Calculated distance to the site's neighbours and change in volume per atom of point defects in crystals that contain nitrogen

Calculations with rev-vdW-DF2, carried out in VASP 6.6.1, yielded the distance to the site's neighbours and change in volume per atom of the 11 point defects in crystals that contain nitrogen shown in the table.

| crystal | crystal structure | defect | mean distance to neighbours (Å) | change in volume (%) |
|---|---|---|---|---|
| ReNCl4 | I4 | O-doped, cell of 24 atoms | 1.7343 | 0.337 |
| AgNO2 | Imm2 | Au-doped, cell of 32 atoms | 2.2729 | 1.827 |
| BN | Fmm2 | C-doped, +0.75% biaxial strain in the (010) plane, cell of 24 atoms | 1.5151 | −0.742 |
| Ge3N4 | P6_3/m | Se-doped, cell of 42 atoms | 2.0117 | 0.379 |
| Al2B3N5 | Cm | 20% C | 1.5648 | 1.770 |
| AlB3N4 | Pm | Ge-doped, cell of 32 atoms | 2.0111 | 2.996 |
| InB5N6 | Cm | 16.7% C | 1.5822 | 3.784 |
| GaBSbN | R3m | Si-doped, cell of 28 atoms | 1.7693 | 4.060 |
| AlBN2 | Cm | S-doped, cell of 36 atoms | 1.7939 | 5.237 |
| Al2PN | R3m | C-doped, cell of 28 atoms | 2.0137 | −0.235 |
| BSbN2 | P3m1 | C-doped, cell of 32 atoms | 1.6969 | −0.606 |

The distance to the site's neighbours shows no clear dependence on the change in volume per atom among these crystals. Averaged over the 7 crystals that contain boron, the distance to the site's neighbours is 1.7048 Å, compared with 2.0082 Å for the rest of the table.